MACE-MPA-0 calculations with MACE 0.3.16 were performed for 11 crystals that contain carbon, and the resulting elastic constant C12 and elastic constant C13 are given in the table. The mean atomic mass is not a calculated result but follows directly from the chemical formula.

```
crystal            C12 (GPa)  C13 (GPa)  mean atomic mass (u)
MgAg2C2O6 (R-3)           45      44.35                 32.73
HfSi4C5 (R3m)            119     106.10                 35.09
Ti4Al2PC (P-3m1)          84     101.86                 36.05
ZrAlCN (R3m)             193      85.08                 36.06
ZrC (NiAs type)          144     122.12                 51.62
NbVC (P4/nmm)            224     147.97                 51.95
YMn2Ge2C (P4/mmm)         98      86.04                 59.34
AlWMoC (P3m1)            166     136.79                 79.70
Ta2NbC3 (P-3m1)          218     253.55                 81.81
ZrHf5C2N4 (P-3m1)        166     175.00                 88.64
Hf4WC5 (R-3m)            170     193.26                 95.79
```

- As a general tendency, crystals whose elastic constant C13 is higher also have a higher elastic constant C12.
- One counterexample is found in ZrC, whose elastic constant C13 is higher than that of ZrAlCN (122.12 GPa against 85.08 GPa) while its elastic constant C12 is lower (144 GPa against 193 GPa).
- Similar elastic constants C13 are obtained for ZrAlCN and YMn2Ge2C (85.08 GPa against 86.04 GPa), whereas their elastic constants C12 are clearly distinct (193 GPa against 98 GPa).